## A table of films with (11-20) faces and their surface energy, work function and density of states near the Fermi level

For a first look at films with (11-20) faces, the table shows the surface energy, work function and density of states near the Fermi level of 8 of them, as calculated with PBEsol in VASP.

```
crystal          crystal structure    film  surface energy (J/m²)  work function (eV)  DOS within 0.2 eV of the Fermi level (states/eV per atom)
HfTi2(11-20)                 P-6m2  11.6 Å                   2.11                 4.4                                                       1.45
TiAl(11-20)                WC type   5.7 Å                   1.65                 3.5                                                       0.69
Zr3HfN4(11-20)               P-6m2   4.7 Å                   2.79                 3.7                                                       0.66
PdTe2(11-20)             CdI2 type   4.0 Å                   0.61                 4.3                                                       0.55
VReB4(11-20)                 P-6m2   8.6 Å                   3.66                 4.6                                                       0.44
TaN(11-20)                 WC type  13.2 Å                   3.47                 4.5                                                       0.37
CrAgTe2(11-20)               P-3m1   6.3 Å                   0.62                 4.8                                                       0.29
In3TeSeS(11-20)               P3m1   4.1 Å                   0.27                 4.7                                                       0.27
```

Of all the crystals in the table, CrAgTe2(11-20) has the largest work function, 4.8 eV, and TiAl(11-20) has the smallest, 3.5 eV. Crystals with a higher density of states near the Fermi level mostly have a smaller work function. HfTi2(11-20) and Zr3HfN4(11-20) go against this. With 1.45 states/eV per atom, HfTi2(11-20) has the higher density of states near the Fermi level (for Zr3HfN4(11-20) it is 0.66 states/eV per atom), but the work function of HfTi2(11-20), 4.4 eV, is larger than that of Zr3HfN4(11-20), 3.7 eV. We can split the table into two groups: 3 crystals that contain tellurium, with a mean work function of 4.6 eV, and the rest, with a mean of 4.1 eV.